**Films with (11-20) faces compared by mean nearest-neighbour distance, electron affinity, ionisation energy and minimum direct gap**

For 15 films with (11-20) faces, the mean nearest-neighbour distance, electron affinity, ionisation energy and minimum direct gap were calculated with PBEsol, using Quantum ESPRESSO 7.5, and the results are collected in the following table.

| crystal | crystal structure | film | mean nearest-neighbour distance (Å) | electron affinity (eV) | ionisation energy (eV) | minimum direct gap (eV) |
|---|---|---|---|---|---|---|
| ZnTe(11-20) | wurtzite | 10.7 Å | 2.5912 | 3.309 | 5.272 | 1.963 |
| Zn2TeSe(11-20) | R3m | 6.2 Å | 2.4463 | 3.786 | 5.402 | 1.772 |
| MgZnNF(11-20) | P-6m2 | 5.3 Å | 1.9570 | 3.211 | 4.592 | 1.543 |
| ZnHgSe2(11-20) | P3m1 | 6.2 Å | 2.4510 | 4.216 | 5.711 | 1.495 |
| GaInSbAs(11-20) | P3m1 | 4.3 Å | 2.5021 | 3.736 | 5.224 | 1.488 |
| Y2Al5In3N10(11-20) | – | 8 Å, Y at the surface | 1.9365 | 2.222 | 3.679 | 1.457 |
| CdSnO3(11-20) | R-3 | 5.5 Å | 2.0524 | 5.349 | 6.729 | 1.398 |
| MgSnN2(11-20) | R3m | 3.4 Å | 1.9540 | 4.234 | 5.427 | 1.328 |
| CdSiAs2(11-20) | R3m | 4.1 Å | 2.3646 | 4.352 | 5.436 | 1.144 |
| InAgSeS(11-20) | R3m | 7.7 Å | 2.4933 | 4.445 | 5.530 | 1.085 |
| In5As2P3(11-20) | R3m | 8.4 Å | 2.5436 | 4.013 | 5.093 | 1.081 |
| ZrSiC2(11-20) | P6_3mc | 6.6 Å | 1.9145 | 2.862 | 3.549 | 0.925 |
| ZnCdO2(11-20) | R3m | 6.7 Å | 1.9564 | 4.903 | 5.788 | 0.885 |
| GaInAsN(11-20) | – | 7 Å, As at the surface | 2.1545 | 4.364 | 4.549 | 0.467 |
| VAlC2(11-20) | P6_3mc | 8.2 Å | 1.8781 | 4.127 | 4.555 | 0.434 |

Crystals with a larger electron affinity tend, on the whole, to have a higher ionisation energy as well. One departure concerns GaInAsN(11-20) and Zn2TeSe(11-20). With an electron affinity of 4.364 eV, GaInAsN(11-20) exceeds Zn2TeSe(11-20) (3.786 eV), while its ionisation energy, at 4.549 eV, is lower than that of Zn2TeSe(11-20), at 5.402 eV. A mean electron affinity of 4.868 eV is found for the 3 crystals that contain cadmium, as against 3.710 eV for the rest of the table. The electron affinity is largest for CdSnO3(11-20), at 5.349 eV, and smallest for Y2Al5In3N10(11-20), at 2.222 eV.